For this report, 7 point defects in crystals that contain carbon were studied. Their maximum gap near the Fermi level, change in volume per atom and distance to the site's neighbours, as calculated with HSE06 in the unnamed plane-wave code, are shown in the table.

| crystal | crystal structure | defect | max. gap near the Fermi level (eV) | change in volume (%) | mean distance to neighbours (Å) |
|---|---|---|---|---|---|
| Sc4C3 | I-43d | In-doped, cell of 28 atoms | 1.1 | 0.540 | 2.27 |
| CaC2 | C2/m | Si-doped, cell of 72 atoms | 2.2 | 1.143 | 1.67 |
| SiC | R3m | 3.57% Sb | 2.5 | 1.552 | 2.04 |
| LiC2O2 | C2/m | Si-doped, cell of 50 atoms | 3.0 | 1.557 | 1.55 |
| LiH3C3N3ClO3 | R3m | Br-doped, cell of 56 atoms | 6.0 | 2.466 | 2.19 |
| SrB2C2 | I4/mcm | Ga-doped, cell of 40 atoms | 0.8 | 3.214 | 1.84 |
| Al4CO4 | Cmc2_1 | 12.5% S | 3.0 | 5.346 | 2.19 |

The maximum gap near the Fermi level and the distance to the site's neighbours do not seem to be related in any clear way for these crystals.